These 12 crystals of two elements are listed with their maximum zone-centre phonon frequency without LO shift, longitudinal speed of sound and Poisson's ratio, which we calculated with PBEsol in VASP.

```
crystal    structure  max. phonon at Γ, no LO shift (cm⁻¹)  longitudinal speed of sound (km/s)  Poisson's ratio
Cu2O           Pn-3m                                 653.8                                 4.7             0.48
NbRu          P4/mmm                                 159.0                                 5.7             0.39
ZnAg3     Cu3Au type                                 179.1                                 4.0             0.37
LaCd       CsCl type                                 104.4                                 3.2             0.34
ScFe2    cubic Laves                                 344.1                                 6.2             0.30
MoGe         WC type                                 307.2                                 6.0             0.29
NbCo3     Cu3Au type                                 266.5                                 6.9             0.26
MoP             Pnma                                 414.1                                 7.2             0.26
MnZn3     Cu3Au type                                 245.8                                 4.8             0.26
GaSb        wurtzite                                 221.8                                 4.0             0.25
Cr3Si          Pm-3n                                 426.6                                 8.5             0.24
TiS        NiAs type                                 362.4                                 7.9             0.22
```

- On the whole, the crystals with a higher longitudinal speed of sound are also the ones with a higher maximum zone-centre phonon frequency without LO shift.
- Take NbCo3 and Cu2O: the longitudinal speed of sound is higher for NbCo3 (6.9 km/s against 4.7 km/s), but the maximum zone-centre phonon frequency without LO shift is lower (266.5 cm⁻¹ against 653.8 cm⁻¹).
- The maximum zone-centre phonon frequency without LO shift spans from LaCd, at 104.4 cm⁻¹, to Cu2O, at 653.8 cm⁻¹.